## Computed density, density of states near the Fermi level and formation energy across crystals of space group P4/mmm

Using VASP with SCAN, we obtained the density, density of states near the Fermi level and formation energy of 11 crystals of space group P4/mmm, listed below.

| crystal | density (g/cm³) | DOS within 0.2 eV of the Fermi level (states/eV per atom) | formation energy (eV/atom) |
|---|---|---|---|
| NbAl5Rh4 | 7.8 | 0.3 | −1.14 |
| Na2Li4HgPb | 4.9 | 0.4 | −0.33 |
| NbAl5Co4 | 6.3 | 0.5 | −0.62 |
| ZnAuH2 | 8.7 | 0.1 | 0.53 |
| SrAuO2 | 8.7 | 0.1 | −1.66 |
| ZrHf3N4 | 12.3 | 0.3 | −1.97 |
| NaBi | 6.9 | 0.4 | −0.37 |
| AuPdSn4 | 9.2 | 0.3 | −0.27 |
| TiAl5Ir | 5.6 | 0.4 | −0.65 |
| NaP | 2.6 | 0.3 | −0.14 |
| TaWC2 | 15.2 | 0.4 | −0.12 |

At the two ends of the formation energy range sit ZnAuH2, with 0.53 eV/atom, and ZrHf3N4, with −1.97 eV/atom. We find no clear connection between the density and the formation energy in this set.